Surface energy and band gap of films with (100) faces that contain phosphorus

Here we list surface energy and band gap for 9 films with (100) faces that contain phosphorus. The calculations used PBEsol and were run in Quantum ESPRESSO 7.5.

| crystal | crystal structure | film | surface energy (J/m²) | band gap (eV) |
|---|---|---|---|---|
| Ga2InB2P5(100) | I-4m2 | 3.6 Å | 0.66 | 0.5 |
| TaNbAsP(100) | Imm2 | 5.0 Å | 2.70 | 0.0 |
| In5As2P3(100) | I-4m2 | 6.3 Å | 0.67 | 0.4 |
| Ta2AsP(100) | Imm2 | 10.1 Å | 2.70 | 0.0 |
| Ba2Sr2P2O(100) | I4/mmm | 12.1 Å | 0.82 | 0.0 |
| MoP2(100) | Cmc2_1 | 9.4 Å | 2.56 | 0.0 |
| Mo2AsP(100) | Pmn2_1 | 6.5 Å | 2.05 | 0.0 |
| LiZnPS4(100) | I-4 | 5.7 Å | 0.30 | 2.7 |
| SnP(100) | I4mm | 11.5 Å | 0.71 | 0.0 |

Mean surface energy: 2.03 J/m² for the 4 crystals that contain arsenic, 1.01 J/m² for the others. In most cases, the surface energy is lower where the band gap is larger. This is a tendency, not a rule.